## Calculated band gap and energy above the bulk of sheets that contain zinc

Using Quantum ESPRESSO 7.5 and rev-vdW-DF2, we obtained the band gap and energy above the bulk of 11 sheets that contain zinc, listed in the table that follows.

| crystal | form | band gap (eV) | energy above the bulk (J/m²) |
|---|---|---|---|
| ZnSnS2 | 2 layers | 1.161 | 0.30 |
| ZnBi2Te4 | 2 layers | 0.304 | 0.35 |
| ZnCl2 | 2 layers | 4.211 | 0.23 |
| ZnGeCl6 | single layer | 2.409 | 0.20 |
| ZnSnTe2 | 2 layers | 0.342 | 0.35 |
| Zn2In2S5 | single layer | 0.000 | 0.74 |
| ZnPbO2 | single layer | 0.423 | 0.26 |
| ZnPtO2 | single layer | 0.698 | 0.50 |
| ZnSiTe3 | single layer | 0.000 | 0.40 |
| ZnIn2S4 | 2 layers | 0.000 | 0.57 |
| ZnGeSb2 | 2 layers | 0.000 | 0.55 |

Crystals with a higher energy above the bulk mostly show a smaller band gap, although not every pair need follow this. The trend does not hold for ZnPtO2 and ZnBi2Te4. Although the energy above the bulk of ZnPtO2 is higher (0.50 J/m² versus 0.35 J/m²), its band gap (0.698 eV) is larger than that of ZnBi2Te4 (0.304 eV).